Below are the mean nearest-neighbour distance and minimum direct gap of 8 crystals that contain oxygen. None of these numbers are measured. They come from vdW-DF-cx calculations done in SIESTA 5.4.2.

| crystal | mean nearest-neighbour distance (Å) | minimum direct gap (eV) |
|---|---|---|
| HfSiO4 (P2_1/c) | 1.8379 | 3.067 |
| Cu2O (Pn-3m) | 1.8438 | 0.499 |
| TiO2 (I4_1/amd) | 1.9361 | 2.431 |
| LiNbO3 (C2/m) | 1.9937 | 3.415 |
| Li5SbO5 (C2/m) | 2.0182 | 2.681 |
| ZrTi2Pb3O9 (P-3m1) | 2.1255 | 2.207 |
| Y2O3 (Ia-3) | 2.2497 | 4.177 |
| Bi2Se2O (P4/nmm) | 2.6225 | 0.911 |

The mean nearest-neighbour distance does not say much about the minimum direct gap here. The two do not follow any clear pattern.